### Values of surface energy, work function and density of states near the Fermi level in films with (101) faces that contain silicon

Calculations with PBEsol, run in VASP 6.6.1, provide the surface energy, work function and density of states near the Fermi level of the 10 films with (101) faces that contain silicon below.

```
crystal	crystal structure	film	surface energy (J/m²)	work function (eV)	DOS within 0.2 eV of the Fermi level (states/eV per atom)
Zr2Si(101)	I4/mcm	6.2 Å	2.18	3.34	1.1
WSi2(101)	I4/mmm	5.9 Å	2.51	5.05	0.6
TiNiSi4(101)	P4/mmm	12.6 Å	1.60	4.98	0.5
CoNiSi4(101)	P4/mmm	9.2 Å	1.52	5.07	0.2
Nb4CoSi(101)	P4/mcc	5.8 Å	2.71	4.07	1.1
NiRuSi4(101)	P4/mmm	12.7 Å	1.18	5.04	0.3
WMoSi4(101)	P4/mmm	8.9 Å	2.49	5.04	0.5
LaMn2Si2(101)	I4/mmm	3.7 Å	2.02	4.72	0.8
Pt2Si(101)	I4/mmm	16.4 Å	1.53	5.00	0.3
Ta2Si(101)	I4/mcm	3.9 Å	2.70	4.20	0.9
```

The work function and the density of states near the Fermi level mostly run in opposite directions: a larger work function usually comes with a lower density of states near the Fermi level. One exception involves WSi2(101) and Pt2Si(101). The work function of WSi2(101) (5.05 eV) exceeds that of Pt2Si(101) (5.00 eV), while its density of states near the Fermi level (0.6 states/eV per atom) is higher than that of Pt2Si(101) (0.3 states/eV per atom).